Crystals of space group I-42d compared by lattice parameter c, formation energy, volume per atom and band gap

Calculations with mBEEF, run in VASP 6.6.1, supplied the lattice parameter c, formation energy, volume per atom and band gap of the 15 crystals of space group I-42d collected in the table below.

| crystal | c (Å) | formation energy (eV/atom) | volume per atom (Å³) | band gap (eV) |
|---|---|---|---|---|
| SiSnAs2 | 8.547 | 0.13 | 24.3 | 0.000 |
| CdSiSb2 | 12.058 | 0.03 | 30.0 | 0.546 |
| SiPbAs2 | 8.710 | 0.03 | 25.4 | 0.000 |
| ZnGeSb2 | 12.106 | -0.03 | 28.5 | 0.000 |
| CdSiAs2 | 10.965 | -0.19 | 23.9 | 1.173 |
| ZnGeP2 | 10.691 | -0.25 | 20.0 | 1.755 |
| Ga2GeSe | 11.635 | -0.28 | 23.9 | 0.689 |
| Ga2GeS | 11.385 | -0.31 | 22.2 | 1.068 |
| MgSiAs2 | 10.758 | -0.42 | 23.3 | 1.822 |
| GaAlP2 | 10.894 | -0.62 | 20.4 | 2.151 |
| CdZnS2 | 11.246 | -0.82 | 22.6 | 2.281 |
| LiGaSe2 | 10.927 | -1.02 | 23.4 | 2.820 |
| ZnBeS2 | 10.124 | -1.03 | 17.0 | 3.952 |
| LiGaS2 | 10.280 | -1.19 | 19.8 | 3.870 |
| MgZnS2 | 11.014 | -1.26 | 21.4 | 3.688 |

As a rule, crystals with a larger volume per atom here have a smaller band gap, though the pattern is not without exceptions. Not every crystal follows suit. Although LiGaSe2 exceeds ZnGeP2 in volume per atom, with 23.4 Å³ against 20.0 Å³, its band gap of 2.820 eV is larger than that of ZnGeP2, which is 1.755 eV. At one end of the range stands CdSiSb2, whose volume per atom of 30.0 Å³ is the largest here. At the other end is ZnBeS2, with 17.0 Å³.